Table of minimum direct gaps for crystals of four elements

Calculations with PBE+D3, performed in Quantum ESPRESSO 7.5, provide the minimum direct gaps of the 17 crystals of four elements shown below. The crystal structures were relaxed beforehand with PBE+D3(BJ). Values of the mean atomic mass come from the chemical formula alone and are not outputs of the calculations.

| crystal | structure | mean atomic mass (u) | minimum direct gap (eV) |
|---|---|---|---|
| Bi2TeSeS | R3m | 131 | 0.233 |
| Bi2TeSeO | R3m | 128 | 1.150 |
| InBiTeSe2 | R3m | 122 | 0.491 |
| CuBiSbCl | P3m1 | 107 | 0.663 |
| Ga3InSe3S | P3m1 | 74 | 0.716 |
| Ga3InSe2S2 | P3m1 | 68 | 0.944 |
| Ga2In2SeS3 | P3m1 | 68 | 0.760 |
| Sr2SnPbF8 | P4mm | 54 | 3.433 |
| Al4TeSe2S | P3m1 | 53 | 1.207 |
| K4SrSe2F2 | P4/mmm | 49 | 1.312 |
| ZnCdP2S6 | C2 | 43 | 2.410 |
| AsPN2Cl4 | Cm | 34 | 3.008 |
| Al2BAsN4 | Cm | 24 | 1.828 |
| GaB3P2N2 | Imm2 | 24 | 1.709 |
| Al2GaBN4 | Cm | 24 | 3.016 |
| Li2Be2SeC | P4mm | 20 | 1.852 |
| AlB3P2N2 | Imm2 | 19 | 1.680 |

At 3.433 eV, Sr2SnPbF8 has the largest minimum direct gap in the table, and Bi2TeSeS, at 0.233 eV, has the smallest. As a rule, though with some exceptions, the mean atomic mass is lower for crystals whose minimum direct gap is larger. The tendency does not hold for Sr2SnPbF8 and AlB3P2N2: Sr2SnPbF8 has the larger minimum direct gap of the two, 3.433 eV against 1.680 eV, but its mean atomic mass, 54 u, is higher than that of AlB3P2N2, 19 u. Separating the 9 crystals that contain selenium from the rest gives mean minimum direct gap values of 0.963 eV and 2.218 eV respectively.